Crystals of space group Pm compared by shear modulus, bulk modulus and mean nearest-neighbour distance

Below are calculated values of shear modulus, bulk modulus and mean nearest-neighbour distance for 7 crystals of space group Pm. The calculations used PET-MAD-S 1.6 in UPET.

| crystal | shear modulus (GPa) | bulk modulus (GPa) | mean nearest-neighbour distance (Å) |
|---|---|---|---|
| TiTa2VC2 | 111 | 209.73 | 2.1068 |
| GaInAsN | 40 | 88.46 | 2.1832 |
| GaIn3P4 | 35 | 67.73 | 2.4609 |
| Pd4SiGe3 | 52 | 125.50 | 2.4815 |
| AlGa2InSb2As2 | 30 | 54.49 | 2.5502 |
| AlCuAg4 | 24 | 94.26 | 2.7228 |
| Cs3RbBa4I12 | 5 | 11.56 | 3.5299 |

A larger mean nearest-neighbour distance usually goes with a lower shear modulus here. This is a tendency, not a strict rule. Compare Pd4SiGe3 with GaInAsN. The mean nearest-neighbour distance of Pd4SiGe3 is larger, at 2.4815 Å versus 2.1832 Å. Its shear modulus, at 52 GPa versus 40 GPa, is higher all the same.